## Point defects in crystals that contain silicon and their distance to the site's neighbours, density of states near the Fermi level and change in volume per atom

The table below lists 8 point defects in crystals that contain silicon with their distance to the site's neighbours, density of states near the Fermi level and change in volume per atom. All values were calculated with PBEsol in VASP.

| crystal | crystal structure | defect | mean distance to neighbours (Å) | DOS within 0.4 eV of the Fermi level (states/eV per atom) | change in volume (%) |
|---|---|---|---|---|---|
| TiNiSi4 | R-3m | Co-doped, cell of 24 atoms | 2.30 | 0.31 | -0.28 |
| YNi2Si2 | I4/mmm | 10% Cu | 2.33 | 0.55 | 0.45 |
| NbPdSi | Pnma | 25% Ni | 2.35 | 0.58 | -2.58 |
| LaCuSi | P6_3/mmc | Ge-doped, cell of 24 atoms | 2.47 | 0.60 | 0.31 |
| CoNi3Si8 | Pmmm | 12.5% As | 2.60 | 0.28 | 3.63 |
| SrSi2 | CdI2 type | Sb-doped, cell of 27 atoms | 2.65 | 0.26 | 2.39 |
| HfTi3Si8 | Amm2 | Ge-doped, cell of 36 atoms | 2.80 | 0.28 | 0.49 |
| Zr3Ru2WSi3 | Amm2 | 11.1% Hf | 2.86 | 0.38 | -0.26 |

On the whole, a larger change in volume per atom goes with a lower density of states near the Fermi level in this table. Expect some exceptions. The tendency does not hold for YNi2Si2 with 10% Cu and Co-doped TiNiSi4. The change in volume per atom of YNi2Si2 with 10% Cu is 0.45 % and that of Co-doped TiNiSi4 is -0.28 %, but the density of states near the Fermi level of YNi2Si2 with 10% Cu (0.55 states/eV per atom) is higher than that of Co-doped TiNiSi4 (0.31 states/eV per atom). The highest density of states near the Fermi level in the table belongs to Ge-doped LaCuSi (0.60 states/eV per atom). The lowest density of states near the Fermi level belongs to Sb-doped SrSi2 (0.26 states/eV per atom).